The table below lists the Debye temperature and mean nearest-neighbour distance of 16 crystals that contain cobalt, all calculated with EAM in LAMMPS. These results do not show that every crystal listed can be made. Some of them have so far existed only on paper.

| crystal | elastic Debye temperature (K) | mean nearest-neighbour distance (Å) |
|---|---|---|
| CoNi2Pt2 (Imm2) | 275.65 | 2.4865 |
| FeCoNiPt (P4mm) | 281.01 | 2.4872 |
| CoNiPd2Pt2 (P4mm) | 290.88 | 2.6067 |
| Al7Co2Ni2Cu4 (P3m1) | 292.43 | 2.5104 |
| Co2NiPt (Amm2) | 311.16 | 2.5161 |
| Co2Ni2CuPd3 (Pmm2) | 318.13 | 2.5614 |
| Fe4Co2NiPd (Pmma) | 324.46 | 2.5222 |
| Co4Ag3Pd (R-3m) | 326.47 | 2.6962 |
| Fe8Co4Ni3Pd (Pmm2) | 332.44 | 2.5072 |
| CoNi2Pd (P4/mmm) | 348.97 | 2.5155 |
| Co11Pd3 (P3m1) | 358.19 | 2.5113 |
| Co2Cu (I4/mmm) | 391.49 | 2.4988 |
| Co4Ni3Cu5 (Pmm2) | 395.88 | 2.4964 |
| Fe7Co5Ni2 (P2/m) | 399.30 | 2.4557 |
| Co2NiCu2 (Immm) | 407.15 | 2.5033 |
| Co2NiCu (Imm2) | 410.10 | 2.5046 |

The Debye temperature and the mean nearest-neighbour distance seem to vary independently in this set of crystals, with no clear pattern linking them. The 4 crystals that contain platinum have a mean Debye temperature of 289.68 K, while the rest average 358.75 K. The Debye temperature ranges from 275.65 K for CoNi2Pt2 up to 410.10 K for Co2NiCu.